Calculated minimum optical phonon frequency and maximum zone-centre phonon frequency without LO shift for crystals that contain zirconium

The minimum optical phonon frequency and maximum zone-centre phonon frequency without LO shift of 13 crystals that contain zirconium are given in the table. All of them were obtained from calculations with PET-OMat-S in UPET 0.3.1.

| crystal | min. optical phonon at Γ (cm⁻¹) | max. phonon at Γ, no LO shift (cm⁻¹) |
|---|---|---|
| ZrW2Mo (P2/m) | 131.7 | 250.7 |
| ZrSi3Ge4 (P3m1) | -26.9 | 454.6 |
| Zr3Al (Pm-3n) | 102.4 | 238.6 |
| ZrTi2NbSi4 (Pm) | 158.9 | 430.4 |
| ZrCo5PtGe6 (Cmm2) | -105.9 | 335.6 |
| ZrTaNbN3 (Imm2) | -120.3 | 560.4 |
| Zr3Nb3C4 (P3m1) | -47.5 | 600.8 |
| ZrTiGe2 (Pmn2_1) | 100.9 | 270.6 |
| Zr2SiC (R-3m) | 153.4 | 546.5 |
| ZrC (NiAs type) | 200.2 | 595.4 |
| Zr3TiZnAl3 (Pm) | 71.1 | 305.9 |
| Zr3MoSi4 (Pm) | 139.0 | 397.5 |
| ZrFePdSi2 (I-4m2) | 124.8 | 497.6 |

Zr3Nb3C4 has the highest maximum zone-centre phonon frequency without LO shift in the table, at 600.8 cm⁻¹. The lowest maximum zone-centre phonon frequency without LO shift belongs to Zr3Al, at 238.6 cm⁻¹. I could not find any clear connection between the maximum zone-centre phonon frequency without LO shift and the minimum optical phonon frequency in these crystals. Averaged over the 3 crystals that contain carbon, the maximum zone-centre phonon frequency without LO shift is 580.9 cm⁻¹. For the remaining crystals the mean is 374.2 cm⁻¹.

A negative number in the frequency column should be read as an imaginary frequency. Where one appears, the structure cannot be stable in this form. Whether all of these crystals can be made is not something these calculations show. Some of them exist only on paper.